## Calculated volume per atom, Young's modulus, Debye temperature and Poisson's ratio of crystals of space group Cmc2_1

For 9 crystals of space group Cmc2_1, the volume per atom, Young's modulus, Debye temperature and Poisson's ratio were calculated with SevenNet-0 using SevenNet, and the results are collected in the following table.

```
crystal   volume per atom (Å³)  Young's modulus (GPa)  elastic Debye temperature (K)  Poisson's ratio
Si2N2O                  12.177                 220.68                         820.29           0.2343
LaSbO4                  14.061                 156.24                         423.46           0.2913
Ag2CS3                  20.685                  19.73                         158.07           0.3571
NbSbO5                  14.669                  69.85                         316.73           0.3757
Co3Ru                   11.566                 138.57                         332.86           0.3880
Ge2N2O                  14.303                 127.25                         469.93           0.2026
Co3Rh                   11.652                 154.04                         353.41           0.3485
TaGaO4                  12.983                 123.59                         374.93           0.3182
Sr2MgSb2                34.661                  32.39                         173.72           0.3225
```

In this set, Sr2MgSb2 stands at the top in volume per atom, with 34.661 Å³, and Co3Ru at the bottom, with 11.566 Å³. Crystals with a larger volume per atom tend to have a lower Young's modulus, although the relation is not strict. A case that does not fit is that of Si2N2O and Co3Ru. The volume per atom is 12.177 Å³ for Si2N2O and 11.566 Å³ for Co3Ru, and the Young's modulus is 220.68 GPa and 138.57 GPa, so the crystal with the larger volume per atom here has the higher Young's modulus. The mean volume per atom is 21.130 Å³ among the 3 crystals that contain antimony and 13.894 Å³ among those that do not.